VASP was used with SCAN to calculate the maximum atomic spin moments of 13 crystals that contain molybdenum. The table gives the results. All structures had first been relaxed with PBEsol. The column of mean atomic mass is not output of the calculations. It is taken from the formula.

\begin{tabular}{lrrr}
\hline
crystal & structure & max. spin moment of an atom (μB) & mean atomic mass (u) \\
\hline
VW2MoO10 & Cm & 1.286 & 48.18 \\
HfTi2MoO8 & Cmm2 & 1.463 & 41.51 \\
CoMo & R-3m & 1.605 & 77.44 \\
HfTiMo2O8 & P2/m & 1.697 & 45.52 \\
CoAgMo6 & Pm-3 & 1.734 & 92.81 \\
Y2Mo2O7 & Fd-3m & 1.754 & 43.79 \\
MoO2 & rutile & 1.849 & 42.65 \\
MoO2 & P4\_2/mnm & 1.849 & 42.65 \\
FeMoBiP & P3m1 & 1.877 & 97.94 \\
HfTiWMoO8 & Pm & 1.900 & 52.84 \\
K3MoCl6 & Fm-3m & 2.457 & 42.59 \\
K3MoBr6 & Fm-3m & 2.469 & 69.27 \\
FeMoSn & P6\_3/mmc & 2.645 & 90.17 \\
\hline
\end{tabular}

The maximum atomic spin moment is largest for FeMoSn and smallest for VW2MoO10. The values are 2.645 μB and 1.286 μB. No clear trend links the maximum atomic spin moment to the mean atomic mass in these crystals. The mean maximum atomic spin moment is 1.685 μB for the 7 crystals that contain oxygen. It is 2.131 μB for the remaining ones. MoO2 (P4_2/mnm) and K3MoCl6 have nearly the same mean atomic mass, 42.65 u and 42.59 u. Their maximum atomic spin moment differs clearly, 1.849 μB against 2.457 μB.